Films that contain magnesium compared by electron affinity and band gap

We calculated the electron affinity and band gap of 7 films that contain magnesium with PBEsol+D3, running the calculations in SIESTA. The table gathers the results. Before these calculations, the crystal structures had been relaxed with a different method, PBE.

\begin{tabular}{lrrrr}
\hline
crystal & crystal structure & film & electron affinity (eV) & band gap (eV) \\
\hline
MgZnO2(11-20) & P3m1 & 6.6 Å & 3.3 & 2.295 \\
MgCd2SeS2(11-20) & P3m1 & 6.3 Å & 3.7 & 2.173 \\
MgZn3Se2S2(11-20) & P3m1 & 8.0 Å & 3.4 & 2.564 \\
Mg2ZnCdO4(11-20) & P3m1 & 6.7 Å & 3.9 & 1.627 \\
MgZn4SeS4(11-20) & R3m & 7.8 Å & 3.3 & 2.798 \\
Mg2SnO4(100) & Pbam & 10.4 Å & 4.8 & 1.654 \\
MgCd4Se5(11-20) & R3m & 6.5 Å & 3.9 & 1.784 \\
\hline
\end{tabular}

If we take only the crystals that contain zinc, there are 4 of them, and their mean electron affinity is 3.5 eV. The remaining ones come to 4.1 eV. In this table, electron affinity and band gap tend to pull against each other, with a larger electron affinity in most cases pairing with a smaller band gap. Not every pair follows this rule. MgZn3Se2S2(11-20) has a larger electron affinity than MgZnO2(11-20) (3.4 eV against 3.3 eV), yet its band gap is larger: 2.564 eV against 2.295 eV.